**Calculated degree of spin polarisation near the Fermi level and mean nearest-neighbour distance for crystals that contain platinum**

We calculated the degree of spin polarisation near the Fermi level and mean nearest-neighbour distance of 9 crystals that contain platinum with PBEsol, using VASP 6.6.1, and list them in the table.

| crystal | structure | degree of spin polarisation (%) | mean nearest-neighbour distance (Å) |
|---|---|---|---|
| CoNi2Pt | Pmm2 | 71.4 | 2.50 |
| CoNi2Pt | Cmmm | 68.8 | 2.54 |
| Co2NiPt3 | C2/m | 63.8 | 2.58 |
| Fe3Pd4Pt | Pmmm | 61.5 | 2.64 |
| Ni2PdPt | Pmmm | 58.6 | 2.59 |
| Mn5Co3NiPt | P4mm | 58.3 | 2.48 |
| CoCu2Pt3 | P3m1 | 40.7 | 2.58 |
| MnGaAgPt | F-43m | 24.4 | 2.68 |
| Al4CoNiPt2 | I4mm | 9.7 | 2.51 |

The mean nearest-neighbour distance does not follow the degree of spin polarisation near the Fermi level in any clear way here.